# Band gaps of crystals of space group R-3m

Below are band gaps of 9 crystals of space group R-3m. None of the values is measured. They were computed in VASP 6.6.1 with HSE06. All crystal structures come from an earlier relaxation with PBEsol. The mean atomic mass column needs no calculation. The formula alone fixes it.

```
crystal	band gap (eV)	mean atomic mass (u)
ZrTi2B6	0.0	28
Ba2PBr	1.9	96
Cs2O	1.9	94
NaScS2	2.7	33
Si3Ge3N8	3.0	30
NaYS2	3.2	44
NaLaS2	3.4	57
AlCuO2	3.5	31
Cs2LiScCl6	5.5	53
```

The mean atomic mass and the band gap show no clear relation in this table. Down one group: NaScS2 2.7 eV, NaYS2 3.2 eV, NaLaS2 3.4 eV. The band gap rises at each step. No crystal here exceeds Cs2LiScCl6 in band gap, at 5.5 eV. None falls below ZrTi2B6, at 0.0 eV.